# Distance to the site's neighbours, change in volume per atom and maximum gap near the Fermi level of aluminium-doped crystals

Here we look at 10 aluminium-doped crystals. For each one, PBEsol calculations in VASP gave the distance to the site's neighbours, change in volume per atom and maximum gap near the Fermi level shown in the table.

| crystal | crystal structure | defect | mean distance to neighbours (Å) | change in volume (%) | max. gap near the Fermi level (eV) |
|---|---|---|---|---|---|
| SiCO4 | P2_1 | Al-doped, cell of 24 atoms | 1.747 | 15.9 | 5.8 |
| SiO2 | P3_221 | Al-doped, cell of 27 atoms | 1.738 | 4.0 | 5.4 |
| CaMgC2O6 | R-3 | Al-doped, cell of 40 atoms | 1.737 | 1.9 | 4.4 |
| Si3GeO8 | Cmmm | Al-doped, cell of 24 atoms | 1.871 | 1.8 | 3.8 |
| CaPbF4 | R-3m | Al-doped, −1% biaxial strain in the (0001) plane, cell of 24 atoms | 2.198 | -0.1 | 3.8 |
| MgZnO2 | I2_12_12_1 | Al-doped, −1% biaxial strain in the (100) plane, cell of 32 atoms | 1.803 | 0.2 | 1.9 |
| Zn3SO6 | R3 | Al-doped, cell of 40 atoms | 1.950 | -1.6 | 1.7 |
| Sc5InN6 | P2/m | Al-doped, cell of 24 atoms | 2.166 | -1.9 | 0.7 |
| CdPbTeS | R3m | Al-doped, cell of 28 atoms | 2.719 | -1.2 | 0.5 |
| ZnCu2GeSe4 | I-4 | Al-doped, cell of 32 atoms | 2.428 | 1.0 | 0.2 |

Where the distance to the site's neighbours is larger, the maximum gap near the Fermi level is usually smaller. Not every pair follows this. For Al-doped SiCO4 and Al-doped CaMgC2O6 the distance to the site's neighbours is 1.747 Å and 1.737 Å, and the maximum gap near the Fermi level is 5.8 eV and 4.4 eV, so Al-doped SiCO4 has the larger distance to the site's neighbours but the larger maximum gap near the Fermi level.